### Calculated electron affinity, minimum direct gap and ionisation energy of films that contain oxygen

Each row of the table corresponds to one of 10 films that contain oxygen and gives its electron affinity, minimum direct gap and ionisation energy. The values were calculated with PBEsol using GPAW. Structural relaxation was done in a separate, earlier step with PBE, and the values here were computed on the resulting structures.

| crystal | crystal structure | film | electron affinity (eV) | minimum direct gap (eV) | ionisation energy (eV) |
|---|---|---|---|---|---|
| SiO2(0001) | P3_121 | 5.5 Å | 4.9 | 3.525 | 8.31 |
| CdO(110) | zinc blende | 9.1 Å | 5.2 | 0.558 | 5.72 |
| BaO(110) | rock salt | 7.9 Å | 1.1 | 1.878 | 2.79 |
| Al2O3(100) | C2/m | 11.6 Å | 2.7 | 4.381 | 6.99 |
| Bi2SeO2(101) | I4/mmm | 7.5 Å | 3.0 | 1.728 | 4.60 |
| SrCuO2(001) | Cmcm | 8.0 Å | 3.5 | 0.534 | 3.99 |
| NbNO(110) | I4_1md | 7.0 Å | 4.6 | 1.813 | 6.35 |
| Cs2O(11-20) | R-3m | 10.6 Å | 1.5 | 0.627 | 2.14 |
| TiO2(100) | P4_2/mnm | 13.9 Å | 5.4 | 2.184 | 7.61 |
| HfSnO4(110) | C2/m | 11.3 Å | 4.9 | 2.358 | 7.27 |

Of all entries, Al2O3(100) has the largest minimum direct gap, at 4.381 eV, while SrCuO2(001) has the smallest minimum direct gap, at 0.534 eV. A larger minimum direct gap mostly goes together with a higher ionisation energy in this set, with some exceptions. An example that runs the other way is BaO(110), whose minimum direct gap of 1.878 eV is larger than the 0.558 eV of CdO(110), while its ionisation energy, 2.79 eV, is lower than the 5.72 eV found for CdO(110).